Crystals that contain vanadium: calculated density and maximum zone-centre phonon frequency without LO shift

Using PBEsol calculations run in the unnamed plane-wave code, the density and maximum zone-centre phonon frequency without LO shift were determined for 8 crystals that contain vanadium. The results are shown below.

| crystal | density (g/cm³) | max. phonon at Γ, no LO shift (cm⁻¹) |
|---|---|---|
| Nb5V2 (C2/m) | 8.3 | 221.65 |
| Nb5V4W (P4/mmm) | 9.1 | 250.34 |
| HfV2 (cubic Laves) | 9.9 | 264.91 |
| TaVGe (I4/mmm) | 10.6 | 274.50 |
| V2GaC (R3m) | 6.6 | 722.95 |
| YV2InO8 (I-4) | 5.3 | 820.14 |
| VPbO3 (P4mm) | 7.6 | 822.69 |
| ScVO4 (I4_1/amd) | 3.8 | 923.00 |

In these crystals, a higher maximum zone-centre phonon frequency without LO shift generally goes along with a lower density. A counterexample is provided by TaVGe, whose maximum zone-centre phonon frequency without LO shift of 274.50 cm⁻¹ is higher than the 221.65 cm⁻¹ of Nb5V2, while its density of 10.6 g/cm³ is higher than that of Nb5V2, which is 8.3 g/cm³. For the 3 crystals that contain oxygen, the density averages 5.6 g/cm³. The remaining entries average 8.9 g/cm³.